### Table of density of states near the Fermi level, mean nearest-neighbour distance and work function: films that contain titanium

The table lists density of states near the Fermi level, mean nearest-neighbour distance and work function for 8 films that contain titanium. All values were calculated with revPBE in SIESTA.

```
crystal,crystal structure,film,DOS within 0.2 eV of the Fermi level (states/eV per atom),mean nearest-neighbour distance (Å),work function (eV)
TiMo(010),Cmmm,9.2 Å,1.256,2.70,4.0
Ti2N(001),rutile,7.5 Å,0.935,2.02,2.4
TiZn2Ni2Au(110),P4mm,4.2 Å,0.740,2.49,3.7
TiSi(010),Cmmm,10.3 Å,0.699,2.65,3.3
TiN(110),rock salt,5.9 Å,0.554,2.03,2.8
TiVSi4(010),Amm2,6.9 Å,0.537,2.47,4.2
Ti3Sn3Se2O10(010),–,"10 Å, Se at the surface",0.181,2.07,5.5
Ti3Sn3S2O10(010),–,"10 Å, S at the surface",0.127,2.06,5.6
```

Mostly, the work function is smaller in crystals whose density of states near the Fermi level is higher. Against the trend, TiMo(010) has a higher density of states near the Fermi level than TiN(110), 1.256 states/eV per atom against 0.554 states/eV per atom, and a work function that is larger, 4.0 eV against 2.8 eV. 1.256 states/eV per atom for TiMo(010) is the highest density of states near the Fermi level listed. The lowest is 0.127 states/eV per atom, for Ti3Sn3S2O10(010).